**Net spin moments per atom of crystals of space group P-62m**

We ran PBE calculations in VASP on 12 crystals of space group P-62m, and what you see in the table are the resulting net spin moments per atom. Just so it's clear, the relaxation of the structures was done earlier, with PBEsol. The mean atomic mass is set by the formula alone, and the calculations don't enter into it.

```
crystal     net moment per atom (μB)  mean atomic mass (u)
Mn2NiAuSb2                     1.317                 101.5
Mn2NiPtSb2                     1.191                 101.2
Mn2NiPdSb2                     1.183                  86.4
V3Sb2Se3                       0.463                  79.2
PdRuSi                         0.120                  78.5
MnRuAs                         1.311                  77.0
ZrHfAl2Fe2                     0.001                  72.6
V3As2Se3                       0.435                  67.4
TiCoGe                         0.050                  59.8
V3P2Se3                        0.318                  56.5
CoMoB                          0.073                  55.2
FeMoB                          0.424                  54.2
```

The net spin moment per atom spans from 0.001 μB for ZrHfAl2Fe2 up to 1.317 μB for Mn2NiAuSb2. If you sort by net spin moment per atom, you'll see that the mean atomic mass mostly goes up along with it, so a larger net spin moment per atom tends to come with a higher mean atomic mass.

Against the trend, FeMoB has a larger net spin moment per atom than ZrHfAl2Fe2, 0.424 μB against 0.001 μB, and a mean atomic mass that is lower, 54.2 u against 72.6 u. Look at V3P2Se3 0.318 μB, V3As2Se3 0.435 μB, V3Sb2Se3 0.463 μB. Going down the group, the net spin moment per atom rises every time.

Calculations of this kind do not show whether all of these crystals can be made, and some of them exist only on paper.